Computed defect formation energy and gap between filled and empty levels across point defects in crystals that contain oxygen

Calculations with r2SCAN in VASP gave the defect formation energy and gap between filled and empty levels shown here. The set covers 11 point defects in crystals that contain oxygen.

| crystal | crystal structure | defect | defect formation energy (eV) | gap between filled and empty levels (eV) |
|---|---|---|---|---|
| AlGaIn2O6 | Cm | O vacancy (site 2 of 6), cell of 29 atoms | 4.1 | 2.04 |
| Cr2CoO4 | spinel | O vacancy, cell of 27 atoms | 5.6 | 1.06 |
| MgZn3O4 | Pmm2 | Zn-on-Mg antisite, cell of 32 atoms | 2.5 | 1.57 |
| SrO | rock salt | Sr interstitial, cell of 33 atoms | 7.3 | 0.00 |
| SiO2 | rutile | O vacancy, cell of 23 atoms | 2.6 | 4.24 |
| Mg2ZnHgO4 | Amm2 | Zn vacancy, cell of 31 atoms | 6.0 | 0.15 |
| SrZrTeO6 | P312 | Zr interstitial, cell of 28 atoms | −3.8 | 2.54 |
| TaAlO4 | Pbcn | Al vacancy, cell of 47 atoms | 13.3 | 0.00 |
| Zn2SnO4 | spinel | Sn vacancy, cell of 27 atoms | 9.3 | 0.00 |
| Mg2Al3GaO8 | Cm | O vacancy (site 7 of 8), cell of 27 atoms | 4.5 | 2.91 |
| LuScTa2O8 | P2 | O vacancy (next to 1 Lu, 1 Sc and 1 Ta), cell of 23 atoms | 7.2 | 1.23 |

Top of the range in defect formation energy: the Al vacancy in TaAlO4, 13.3 eV. Bottom: the Zr interstitial in SrZrTeO6, −3.8 eV. A larger gap between filled and empty levels usually goes with a lower defect formation energy in this table. Compare the O vacancy in Mg2Al3GaO8 and the Zn-on-Mg antisite in MgZn3O4. The O vacancy in Mg2Al3GaO8 has the larger gap between filled and empty levels, 2.91 eV against 1.57 eV. Its defect formation energy, 4.5 eV, is still higher than the 2.5 eV of the Zn-on-Mg antisite in MgZn3O4. Likewise, the O vacancy in SiO2 does not follow the tendency when set against the Zr interstitial in SrZrTeO6. Its gap between filled and empty levels is 4.24 eV, while the Zr interstitial in SrZrTeO6 has 2.54 eV. So the O vacancy in SiO2 has the larger gap between filled and empty levels. Its defect formation energy of 2.6 eV is still higher than the −3.8 eV of the Zr interstitial in SrZrTeO6. Defect energies here are for neutral defects. Atoms are exchanged with the pure elements.